The calculations used HSE06+D3(BJ)-ATM as implemented in the unnamed plane-wave code. They were carried out for 6 crystals of three elements. The table gives the resulting band gaps. The calculations used structures relaxed earlier with PBE+D3(BJ). The column of mean atomic mass was not calculated. It is derived from each formula.

\begin{tabular}{lrr}
\hline
crystal & mean atomic mass (u) & band gap (eV) \\
\hline
AlB3N4 (Imm2) & 14.4 & 4.42 \\
ZnSnO2 (P4mm) & 54.0 & 2.28 \\
CdSnO2 (P4mm) & 65.8 & 1.21 \\
AlB3P4 (Imm2) & 22.9 & 1.06 \\
ZnIn2S4 (P6\_3mc) & 60.5 & 1.06 \\
CaTe3N (R-3) & 87.4 & 0.00 \\
\hline
\end{tabular}

Crystals with a higher mean atomic mass mostly have a smaller band gap. Compare CdSnO2 with AlB3P4. CdSnO2 has the higher mean atomic mass of the two, 65.8 u against 22.9 u. Its band gap is still larger, 1.21 eV against 1.06 eV. This pair is an exception.